### Formation energy, minimum direct gap and effective electron mass for a set of crystals of space group Fm-3m

The table below lists the formation energy, minimum direct gap and effective electron mass of 16 crystals of space group Fm-3m. All values were calculated with SCAN in VASP.

| crystal | formation energy (eV/atom) | minimum direct gap (eV) | electron mass (mₑ) |
|---|---|---|---|
| LaTaSn2O6 | −2.225 | 1.5 | 0.28 |
| SrCaTi2O6 | −3.508 | 2.3 | 0.59 |
| SrCaSn2O6 | −2.451 | 2.3 | 0.23 |
| KYSn2O6 | −2.201 | 2.4 | 0.24 |
| ZrHfPb2O6 | −2.774 | 2.7 | 0.28 |
| Ba2ZrTiO6 | −3.594 | 2.8 | 0.66 |
| HfTiPb2O6 | −2.705 | 2.9 | 0.85 |
| HfSnPb2O6 | −2.231 | 3.0 | 0.29 |
| Sr2ZrPbO6 | −2.753 | 3.0 | 0.37 |
| SrHf2PbO6 | −3.277 | 3.6 | 0.37 |
| SrCaZr2O6 | −3.561 | 3.9 | 0.52 |
| Sr2ZrHfO6 | −3.684 | 4.1 | 0.50 |
| BaSrHf2O6 | −3.746 | 4.2 | 0.48 |
| SrCaHf2O6 | −3.666 | 4.3 | 0.49 |
| Ba2ZrSnO6 | −3.141 | 4.8 | 0.45 |
| Sr2ZrSnO6 | −3.101 | 4.9 | 0.38 |

The formation energy ranges from −3.746 eV/atom for BaSrHf2O6 to −2.201 eV/atom for KYSn2O6. Looking down the table, one sees that the formation energy mostly runs opposite to the effective electron mass: crystals with a larger effective electron mass usually have a lower formation energy. HfTiPb2O6 is an exception to this trend: its effective electron mass is larger than that of BaSrHf2O6 (0.85 mₑ against 0.48 mₑ), yet its formation energy is higher (−2.705 eV/atom against −3.746 eV/atom). The series SrCaTi2O6 −3.508 eV/atom, SrCaZr2O6 −3.561 eV/atom, SrCaHf2O6 −3.666 eV/atom differs in a single element, taken from successive rows of one group, and the formation energy drops steadily along it.